This table collects calculated density and lattice parameter a for 12 crystals of the Cu3Au type. All values come from MACE-MPA-0 calculations carried out in MACE 0.3.16.

```
crystal  density (g/cm³)   a (Å)
Li3Hg               5.20  4.1359
Ti3Cu               5.51  3.9659
Fe3Si               7.22  3.5573
AlCu3               7.24  3.6815
Zr3Ag               7.43  4.4024
AlCo3               7.46  3.5662
AlNi3               7.46  3.5614
CrRh3              10.83  3.8105
GdTl3              11.58  4.7985
Rh3Mo              11.66  3.8623
AuPd3              13.34  4.0053
CdPt3              17.58  4.0391
```

The density ranges from 5.20 g/cm³ for Li3Hg to 17.58 g/cm³ for CdPt3. The values give no sign of a systematic link between the density and the lattice parameter a.